The table lists the gap between filled and empty levels and distance to the site's neighbours of 13 gallium-doped crystals that contain arsenic. All values were calculated with r2SCAN in VASP 6.6.1.

| crystal | crystal structure | defect | gap between filled and empty levels (eV) | mean distance to neighbours (Å) |
|---|---|---|---|---|
| CdAs2 | I4_122 | Ga-doped, cell of 24 atoms | 0.000 | 2.635 |
| Al3BiSbAs | P3m1 | Ga-doped, cell of 24 atoms | 0.291 | 2.598 |
| MgSnAs2 | I-42d | Ga-doped, cell of 32 atoms | 0.000 | 2.497 |
| AlCdAsSe | R3m | Ga-doped, cell of 28 atoms | 1.482 | 2.481 |
| In2CdSnAs4 | I-42m | Ga-doped, cell of 32 atoms | 0.000 | 2.474 |
| CdSnAs2 | I-42d | Ga-doped, cell of 32 atoms | 0.000 | 2.473 |
| AlInAsP | P3m1 | Ga-doped, cell of 36 atoms | 1.160 | 2.463 |
| Al3As2P | I-4m2 | Ga-doped, cell of 30 atoms | 1.782 | 2.450 |
| MgGeAs2 | I-42d | Ga-doped, cell of 32 atoms | 0.000 | 2.449 |
| ZnSiAs2 | I-42d | Ga-doped, cell of 32 atoms | 0.000 | 2.436 |
| MgSnAsP | I2_12_12_1 | Ga-doped, cell of 32 atoms | 0.000 | 2.427 |
| BAs | zinc blende | Ga-doped, cell of 32 atoms | 1.309 | 2.313 |
| In6As5N | P31m | Ga-doped, cell of 36 atoms | 0.000 | 1.983 |

Gap between filled and empty levels and distance to the site's neighbours show no clear relation in this table. Of all crystals listed, Ga-doped CdAs2 has the largest distance to the site's neighbours (2.635 Å). Ga-doped In6As5N has the smallest distance to the site's neighbours (1.983 Å).